Using UPET 0.3.1 and PET-OMat-S, the lattice parameter a, density and formation energy were calculated for 11 crystals of space group I-42d that contain selenium. The results are tabulated below. The mean atomic mass requires no calculation beyond the chemical formula of each crystal.

```
crystal,a (Å),density (g/cm³),formation energy (eV/atom),mean atomic mass (u)
Mg2SeS,5.8502,2.66,-1.331,40
MgCdSe2,6.0914,4.31,-0.938,74
LiGaSe2,5.9105,4.05,-0.916,59
LiInSe2,6.0547,4.29,-0.885,70
Zn2SeS,5.5938,4.59,-0.760,60
MgHgSe2,6.1095,5.52,-0.710,96
Cd2SeS,6.0743,4.99,-0.633,84
GaCuSe2,5.6762,5.34,-0.472,73
GeSe2,6.1449,4.26,-0.257,77
Ga2SiSe,5.7480,4.27,-0.250,62
Hg2SeS,6.1362,7.37,-0.156,128
```

The lattice parameters a range from 5.5938 Å for Zn2SeS to 6.1449 Å for GeSe2. The mean atomic masses and lattice parameters a broadly follow each other: where the mean atomic mass is higher, the lattice parameter a is mostly larger too.

GaCuSe2 and LiGaSe2 run counter to this tendency. GaCuSe2 has the higher mean atomic mass of the two, 73 u against 59 u, but a smaller lattice parameter a, 5.6762 Å against 5.9105 Å. Likewise, Zn2SeS has a higher mean atomic mass than Mg2SeS (60 u and 40 u, respectively), but a smaller lattice parameter a (5.5938 Å and 5.8502 Å). The 3 crystals that contain gallium have a mean lattice parameter a of 5.7782 Å, compared with 6.0069 Å for the others.